Calculated density and lattice parameter a of crystals of space group Cmmm that contain cobalt

Below are the density and lattice parameter a of 6 crystals of space group Cmmm that contain cobalt. They were calculated with PET-MAD-S 1.6. The program was UPET. Mean atomic mass comes directly from the formula. The calculations do not produce it.

```
crystal,mean atomic mass (u),density (g/cm³),a (Å)
VCoO4,28.98,5.3,6.18
ZrTaCo4Si4,62.02,8.0,5.19
VCoSe4,70.96,6.2,7.93
CoNi3Si8,38.31,5.0,7.57
Ti2NbCo9,59.92,8.8,5.04
Co3NiSi8,38.35,5.1,7.53
```

Among these crystals, the lattice parameter a is largest for VCoSe4 (7.93 Å). It is smallest for Ti2NbCo9 (5.04 Å). In most cases, the crystal with the higher density has the smaller lattice parameter a. VCoSe4 and Co3NiSi8 go against this tendency. The density of VCoSe4 is higher, at 6.2 g/cm³ against 5.1 g/cm³. Yet its lattice parameter a is larger, at 7.93 Å against 7.53 Å.